Calculated band gaps of crystals of four elements

Calculations with HSEsol in the unnamed plane-wave code were carried out for 11 crystals of four elements. The resulting band gaps are summarized in the table. Prior to these calculations, the structures were relaxed with PBEsol. The mean atomic mass is not a result of the calculations but follows directly from the chemical formula.

| crystal | structure | band gap (eV) | mean atomic mass (u) |
|---|---|---|---|
| AlSb4As3P2 | I-4m2 | 0.00 | 80 |
| TiTaWC3 | Imm2 | 0.00 | 75 |
| YFeAsO | P4/nmm | 0.00 | 59 |
| Tl4TeSeC2 | R3m | 0.00 | 131 |
| La2TiPtS6 | Fm-3m | 0.00 | 71 |
| Na2Li2AsBr | R3m | 0.59 | 36 |
| AlGa2In3N6 | P31m | 1.64 | 50 |
| Ba2SrTi3O9 | Pm | 3.49 | 43 |
| Ba2TiSnO6 | Pmm2 | 3.72 | 54 |
| ScZnAlO4 | R3m | 5.00 | 29 |
| LaLuY2O6 | P3m1 | 5.44 | 59 |

A mean band gap of 3.53 eV is obtained for the 5 crystals that contain oxygen, and one of 0.37 eV for the rest. In most cases, the mean atomic mass is lower where the band gap is larger. One deviation is seen for LaLuY2O6 compared with Na2Li2AsBr: the band gap is larger for LaLuY2O6 (5.44 eV) than for Na2Li2AsBr (0.59 eV), whereas the mean atomic mass of LaLuY2O6 (59 u) is higher than that of Na2Li2AsBr (36 u).